The table lists the density, mean nearest-neighbour distance and band gap of 6 crystals of space group C2/c, calculated with HSE06+D3 in VASP 6.6.1. The mean atomic mass is not a calculated result but follows directly from the chemical formula.

| crystal | density (g/cm³) | mean atomic mass (u) | mean nearest-neighbour distance (Å) | band gap (eV) |
|---|---|---|---|---|
| SiF4 | 2.288 | 20.82 | 1.564 | 10.263 |
| CF4 | 2.178 | 17.60 | 1.325 | 11.808 |
| RuO4 | 3.347 | 33.01 | 1.670 | 3.879 |
| FeC5O5 | 1.861 | 17.81 | 1.202 | 4.897 |
| SiTe2 | 4.332 | 94.43 | 2.514 | 1.378 |
| GeF4 | 3.151 | 29.72 | 1.690 | 8.304 |

- Where the band gap is larger, the mean atomic mass is usually lower.
- The trend does not hold for SiF4 and FeC5O5. Although the band gap of SiF4 is larger (10.263 eV compared with 4.897 eV), its mean atomic mass is higher, at 20.82 u against 17.81 u.
- Going down the group (CF4 11.808 eV, SiF4 10.263 eV, GeF4 8.304 eV), the band gap decreases at every step.
- Averaged over the 3 crystals that contain fluorine, the band gap is 10.125 eV, against 3.385 eV for the other crystals.
- The band gap is largest for CF4 (11.808 eV) and smallest for SiTe2 (1.378 eV).